# Films that contain copper: calculated work function and mean nearest-neighbour distance

The table below lists the work function and mean nearest-neighbour distance of 15 films that contain copper, calculated at the PBE level with the unnamed code.

| crystal | crystal structure | film | work function (eV) | mean nearest-neighbour distance (Å) |
|---|---|---|---|---|
| AlNiCu(010) | Cm | 8.2 Å | 4.26 | 2.4264 |
| CuAuSn4Bi4(100) | C2 | 6.6 Å | 3.82 | 2.7248 |
| Cu2GeSe3(010) | Imm2 | 5.9 Å | 4.88 | 2.3643 |
| AlCuAg(100) | I4mm | 4.7 Å | 4.23 | 2.5938 |
| Al3Cu2Au(001) | – | 13 Å, Au at the surface | 4.62 | 2.5385 |
| SrCu4As2(10-10) | R-3m | 3.6 Å | 3.84 | 2.4727 |
| Ni3CuSn2(11-20) | P-6m2 | 4.3 Å | 4.39 | 2.5685 |
| LaCu2Si2(100) | I4/mmm | 4.2 Å | 3.71 | 2.4983 |
| Cu3Ag3Sb2(100) | – | 9 Å, Ag at the surface | 4.34 | 2.6932 |
| Al4Cu3(100) | C2/m | 13.1 Å | 4.29 | 2.5882 |
| InCu2Sb(11-20) | P-6m2 | 8.4 Å | 4.41 | 2.6067 |
| Ti2CuSi(010) | – | 7 Å, Cu at the surface | 4.00 | 2.4642 |
| Fe6CoCu(010) | – | 8 Å, Cu at the surface | 4.73 | 2.4345 |
| Al4CuRu(100) | P4/nmm | 6.2 Å | 4.32 | 2.4821 |
| Ti3Ta3Cu2Ru4(10-10) | P-3m1 | 7.6 Å | 3.96 | 2.5570 |

In this set of crystals, knowing the mean nearest-neighbour distance gives little indication of the work function. The mean nearest-neighbour distance is largest for CuAuSn4Bi4(100) (2.7248 Å) and smallest for Cu2GeSe3(010) (2.3643 Å).